**Crystals that contain silicon: density, density of states near the Fermi level and mean nearest-neighbour distance**

The table below lists the density, density of states near the Fermi level and mean nearest-neighbour distance of 12 crystals that contain silicon. I calculate all values with PBEsol in SIESTA 5.4.2.

| crystal | structure | density (g/cm³) | DOS within 0.2 eV of the Fermi level (states/eV per atom) | mean nearest-neighbour distance (Å) |
|---|---|---|---|---|
| Ti2ZnSi | Pmmm | 5.45 | 0.761 | 2.705 |
| V4Si3Ge | Pmmm | 5.73 | 0.701 | 2.471 |
| ZrV2Si2 | I4/mmm | 5.51 | 0.542 | 2.472 |
| TiPtSi4 | Amm2 | 6.96 | 0.518 | 2.571 |
| HfSiGe2 | P-4m2 | 5.95 | 0.476 | 2.476 |
| GaSi | I-4m2 | 4.85 | 0.445 | 2.586 |
| HfTiSiGe | Pmm2 | 8.21 | 0.444 | 2.631 |
| VSi2 | I4/mmm | 4.70 | 0.400 | 2.551 |
| TaSiGe | P3_212 | 10.27 | 0.353 | 2.616 |
| Sr2Ag2SiGe | Pmm2 | 5.76 | 0.349 | 2.842 |
| ZrSi | rock salt | 5.18 | 0.244 | 2.674 |
| ZnAl2SiO6 | P4/mmm | 4.18 | 0.147 | 1.907 |

I see no clear relation between the density of states near the Fermi level and the density in this table.